The volume per atom and density of crystals that contain chromium as calculated

I used VASP with PBE to calculate the volume per atom and density of 8 crystals that contain chromium. The table collects the results. The mean atomic mass is listed for reference and follows from the formula alone.

```
crystal,mean atomic mass (u),volume per atom (Å³),density (g/cm³)
CrCd2 (P6/mmm),92.27,20.03,7.7
CrRu3 (Cu3Au type),88.80,13.39,11.0
SrCr (CsCl type),69.81,32.68,3.5
CrBr (rock salt),65.95,24.11,4.5
Mn3Cr (Fm-3m),54.20,10.95,8.2
Cr3O (P6_3/mmc),43.00,10.85,6.6
CrSbC3 (P4mm),41.96,11.95,5.8
CrB5 (P6/mmm),17.67,6.75,4.3
```

Crystals with a higher mean atomic mass mostly have a larger volume per atom as well. The tendency does not hold for CrCd2 and SrCr. The mean atomic mass of CrCd2 is higher (92.27 u against 69.81 u), but its volume per atom (20.03 Å³) is smaller than that of SrCr (32.68 Å³). No crystal here has a volume per atom above that of SrCr (32.68 Å³) or below that of CrB5 (6.75 Å³). As is usual for PBE, the calculated volumes are slightly larger than measured, so the densities come out slightly low.